**Calculated values: effective electron mass, band gap and mean nearest-neighbour distance of crystals of space group P-6m2**

The table lists the effective electron mass, band gap and mean nearest-neighbour distance of 11 crystals of space group P-6m2, calculated with LDA in VASP.

\begin{tabular}{lrrr}
\hline
crystal & electron mass (mₑ) & band gap (eV) & mean nearest-neighbour distance (Å) \\
\hline
BP & 0.304 & 0.545 & 1.839 \\
Lu2ScAlO6 & 0.811 & 2.993 & 1.976 \\
Lu2ScGaO6 & 0.833 & 2.813 & 2.012 \\
La2ScAlO6 & 0.979 & 3.141 & 2.027 \\
Lu2GaInO6 & 0.342 & 2.070 & 2.033 \\
LuZn3As2P & 0.094 & 0.618 & 2.362 \\
YZn3As2P & 0.085 & 0.528 & 2.367 \\
AlGaIn2S6 & 0.095 & 0.382 & 2.411 \\
NaNbSeS & 0.498 & 0.540 & 2.590 \\
Ca2IBr3 & 0.401 & 3.041 & 2.784 \\
Sr2IBr3 & 0.403 & 2.925 & 2.936 \\
\hline
\end{tabular}

Of all entries, the largest effective electron mass belongs to La2ScAlO6 (0.979 mₑ) and the smallest effective electron mass to YZn3As2P (0.085 mₑ). A larger effective electron mass tends to go with a larger band gap, although not in every case. Lu2ScGaO6 has a larger effective electron mass than Ca2IBr3 (0.833 mₑ against 0.401 mₑ), yet its band gap is smaller, at 2.813 eV against 3.041 eV. Another counterexample is NaNbSeS, whose effective electron mass is larger than that of Lu2GaInO6 (0.498 mₑ against 0.342 mₑ), while its band gap, at 0.540 eV, is smaller than the 2.070 eV of Lu2GaInO6. A mean effective electron mass of 0.874 mₑ applies to the 3 crystals that contain scandium, while the rest average 0.278 mₑ. Such calculations leave open whether each of these crystals can be synthesized. Some of them have been described only theoretically.